Calculated surface energy and work function for films with (110) faces

This table gives computed surface energy and work function for 10 films with (110) faces. The calculations used PBE as implemented in GPAW.

```
crystal          crystal structure    film  surface energy (J/m²)  work function (eV)
HfTi2(110)                    C2/m   8.8 Å                   1.81               3.549
Zr2TiN3(110)                I4/mmm   4.5 Å                   1.36               2.486
HfRu(110)                CsCl type  11.5 Å                   2.29               4.344
Y2ZnPt(110)                 P4/mmm   5.0 Å                   1.03               3.303
ZrN(110)                 rock salt  11.4 Å                   2.58               2.831
Zn2GaNi3(110)               P4/mmm   5.9 Å                   1.39               4.608
Al4CuPt(110)                  Cmme   6.7 Å                   1.12               4.424
Cd2CuAuPb2(110)               F222   7.1 Å                   0.47               3.963
AlInPt(110)           half-Heusler   8.8 Å                   0.91               4.288
In(110)                        fcc   8.5 Å                   0.35               3.747
```

The work function reaches its maximum of 4.608 eV for Zn2GaNi3(110). Its minimum, 2.486 eV, belongs to Zr2TiN3(110). The table gives no clear link between the work function and the surface energy. HfRu(110) and AlInPt(110) have nearly the same work function, at 4.344 eV and 4.288 eV. Their surface energies differ clearly, at 2.29 J/m² and 0.91 J/m².